# Effective hole mass and band gap computed for crystals of three elements

For 11 crystals of three elements, the table reports the effective hole mass and band gap, computed at the revPBE level in GPAW. Before the present calculations, each structure was relaxed with r2SCAN. The mean atomic mass is determined by the formula and is therefore independent of the method used.

```
crystal,hole mass (mₑ),band gap (eV),mean atomic mass (u)
Ti3GeO8 (Pmmm),2.1,1.5,28.7
ZrTi3O8 (Pmmm),2.4,1.9,30.2
Al4AsP3 (Cm),0.3,1.5,34.5
HfTi3O8 (Pmmm),2.3,1.9,37.5
Al3As2P (I-4m2),0.3,1.5,43.6
CdZnS2 (P3m1),0.5,1.3,60.5
Ge3SnTe4 (Cm),0.2,0.5,105.9
Ge3PbTe4 (Cm),0.3,0.7,116.9
CdPbSe2 (P-4m2),0.7,0.9,119.4
Lu3AsSe3 (R3m),0.5,0.8,119.5
Tl3AsSe3 (R3m),0.4,0.8,132.1
```

A larger effective hole mass goes, for most of the crystals, with a larger band gap. Lu3AsSe3 and Al4AsP3 run against the tendency: with an effective hole mass of 0.5 mₑ against 0.3 mₑ, Lu3AsSe3 has the larger effective hole mass, whereas its band gap, 0.8 eV against 1.5 eV, is smaller. It should be kept in mind that revPBE generally gives band gaps below the measured ones.